# Crystals that contain fluorine: net spin moment per atom, density and formation energy

This table holds calculated net spin moment per atom, density and formation energy for 10 crystals that contain fluorine. The method was r2SCAN, run in VASP.

| crystal | structure | net moment per atom (μB) | density (g/cm³) | formation energy (eV/atom) |
|---|---|---|---|---|
| KNaNiF4 | I4mm | 0.000 | 3.39 | −2.683 |
| MnNF | Pmn2_1 | 0.000 | 4.88 | −1.319 |
| Cs3CuF5 | P4/mbm | 0.111 | 4.59 | −2.597 |
| Mg4Zn2CoNiF16 | P-1 | 0.208 | 4.05 | −3.153 |
| MgVF5 | C2/c | 0.286 | 3.31 | −3.500 |
| BaNiF4 | Cmc2_1 | 0.333 | 5.21 | −3.254 |
| TiCoF6 | Fm-3m | 0.375 | 3.17 | −3.103 |
| Mg2FeF6 | Fm-3m | 0.489 | 3.53 | −2.472 |
| Cs4MnNi3F12 | R-3m | 0.550 | 5.10 | −2.708 |
| KMnCO3F | P-6m2 | 0.714 | 3.15 | −2.070 |

The formation energy ranges from −3.500 eV/atom for MgVF5 to −1.319 eV/atom for MnNF. The formation energy says little about the density here. The two do not follow each other in any clear way.

With −3.153 eV/atom and −3.103 eV/atom, Mg4Zn2CoNiF16 and TiCoF6 are nearly level in formation energy. In density they differ clearly: 4.05 g/cm³ against 3.17 g/cm³. The mean formation energy is −2.032 eV/atom for the 3 crystals that contain manganese, and −2.966 eV/atom for the rest.